Computed substitution energy and maximum gap near the Fermi level of germanium-doped crystals

The following table gives calculated substitution energy and maximum gap near the Fermi level for 20 germanium-doped crystals. The calculations used r2SCAN as implemented in VASP 6.6.1.

```
crystal     crystal structure                      defect  substitution energy (eV)  max. gap near the Fermi level (eV)
GaInCu2O4               P-3m1  Ge-doped, cell of 32 atoms                       2.2                                 0.3
SiSn                      R3m  Ge-doped, cell of 30 atoms                      -0.2                                 0.6
GaInN2                     Cm  Ge-doped, cell of 36 atoms                       1.5                                 0.7
AlGa3O6                    R3  Ge-doped, cell of 40 atoms                       3.3                                 3.5
MgSe                 wurtzite  Ge-doped, cell of 48 atoms                       5.2                                 1.1
KInP2S7                    C2  Ge-doped, cell of 33 atoms                       1.1                                 2.4
ZnCdAs4                  F222  Ge-doped, cell of 24 atoms                       1.3                                 0.6
Zn2GaNO2               Cmc2_1  Ge-doped, cell of 36 atoms                       1.5                                 1.5
SiC                    P6_3mc  Ge-doped, cell of 32 atoms                       1.4                                 2.6
ZnSiP2                  I-42d  Ge-doped, cell of 32 atoms                       0.5                                 1.6
Si4SnC5                    Cm  Ge-doped, cell of 30 atoms                       1.3                                 1.4
Ga2AgAsSe2              I-4m2  Ge-doped, cell of 30 atoms                       1.7                                 0.4
AlGa7As8                   Pm  Ge-doped, cell of 32 atoms                       1.5                                 1.0
NaNO3                    R-3c  Ge-doped, cell of 30 atoms                      -0.4                                 3.4
Ag2CO3                 P2_1/m  Ge-doped, cell of 36 atoms                       0.1                                 0.6
Al3As2P                 I-4m2  Ge-doped, cell of 30 atoms                       2.3                                 1.7
In2Si2O7                 C2/m  Ge-doped, cell of 33 atoms                       2.7                                 2.2
In2AsP                    R3m  Ge-doped, cell of 28 atoms                       1.5                                 0.4
AlGaAg2Te4                I-4  Ge-doped, cell of 32 atoms                       1.9                                 0.4
AlInP2                  I-42d  Ge-doped, cell of 32 atoms                       1.5                                 1.1
```

Of all entries, the highest substitution energy belongs to Ge-doped MgSe (5.2 eV) and the lowest substitution energy to Ge-doped NaNO3 (-0.4 eV). Knowing the maximum gap near the Fermi level of one of these crystals gives little indication of its substitution energy.

The defects are neutral, and their energies refer to atoms exchanged with the pure elements.